## The lattice parameter a and Fermi velocity of crystals of the CdI2 type

The table below lists the lattice parameter a and Fermi velocity of 7 crystals of the CdI2 type, all calculated with r2SCAN in the unnamed code.

```
crystal  a (Å)  mean Fermi velocity (×10⁵ m/s)
WMo2      4.46                             8.0
Zr2S      3.53                             4.0
Ag2Cl     3.35                             8.9
Sc2C      3.32                             2.2
Sn2O      3.19                            10.2
CuPt2     2.73                             4.9
Cu2Pt     2.67                             8.8
```

Here, lattice parameter a and Fermi velocity vary without any clear connection between them.